### Table of mean nearest-neighbour distance, elastic constant C11 and Poisson's ratio, crystals of four elements

The table lists 7 crystals of four elements with their mean nearest-neighbour distance, elastic constant C11 and Poisson's ratio, calculated with PET-OMat-S in UPET 0.3.1.

```
crystal              mean nearest-neighbour distance (Å)  C11 (GPa)  Poisson's ratio
CrW3Mo2N6 (R3)                                      2.13      547.4            0.233
Ti3Nb2MoN6 (P4/mmm)                                 2.12      424.0            0.382
Sc2Ga2InN5 (R3m)                                    2.21      350.0            0.314
BaSrZr2O6 (Fm-3m)                                   2.28      296.1            0.248
TiCrAlC (P6_3mc)                                    2.18      274.9            0.193
ErYGaCd (F-43m)                                     3.15       79.5            0.294
CrCuAsBr (R3m)                                      2.41       71.1            0.345
```

A tendency is seen for the mean nearest-neighbour distance to be smaller in crystals whose elastic constant C11 is higher. An exception is CrW3Mo2N6: its elastic constant C11 is higher than that of Ti3Nb2MoN6 (547.4 GPa against 424.0 GPa), yet its mean nearest-neighbour distance is larger (2.13 Å against 2.12 Å). Elastic constant C11: maximum for CrW3Mo2N6 (547.4 GPa), minimum for CrCuAsBr (71.1 GPa). Split by whether they contain nitrogen, the crystals give mean elastic constants C11 of 440.5 GPa (3 crystals) and 180.4 GPa (the rest).